The values below are outward shift of the neighbours and gap between filled and empty levels of 10 silicon vacancies, computed with PBEsol as implemented in VASP.

| crystal | crystal structure | defect | mean outward shift of neighbours (Å) | gap between filled and empty levels (eV) |
|---|---|---|---|---|
| SiC | P3m1 | Si vacancy (site 3 of 5), cell of 39 atoms | 0.263 | 0.399 |
| Si7Ge | R3m | Si vacancy (site 5 of 7), cell of 31 atoms | 0.171 | 0.231 |
| BaSi6N8O | Imm2 | Si vacancy (next to 4 N), cell of 31 atoms | 0.175 | 0.072 |
| Si3Ge | Pm | Si vacancy (site 9 of 9), cell of 23 atoms | −0.148 | 0.000 |
| Mg2SiSnN4 | I-4 | Si vacancy, cell of 39 atoms | 0.403 | 0.018 |
| Si5GeN8 | Cc | Si vacancy (site 4 of 5), cell of 27 atoms | 0.126 | 0.000 |
| TiSi4C5 | R3m | Si vacancy (site 1 of 4), cell of 39 atoms | 0.301 | 0.768 |
| SiGeN2O | Cm | Si vacancy, −2.25% biaxial strain in the (100) plane, cell of 29 atoms | −0.061 | 0.049 |
| Si11Ge | Pmm2 | Si vacancy (site 5 of 7), cell of 23 atoms | −0.227 | 0.000 |
| Si3Sn | P3m1 | Si vacancy (next to 4 Si), cell of 35 atoms | −0.579 | 0.000 |

Where the outward shift of the neighbours is larger, the gap between filled and empty levels is usually larger too. The tendency does not hold for the Si vacancy in Mg2SiSnN4 and the Si vacancy in Si7Ge. With 0.403 Å against 0.171 Å, the Si vacancy in Mg2SiSnN4 leads in outward shift of the neighbours, while its gap between filled and empty levels of 0.018 eV is smaller than the 0.231 eV of the Si vacancy in Si7Ge.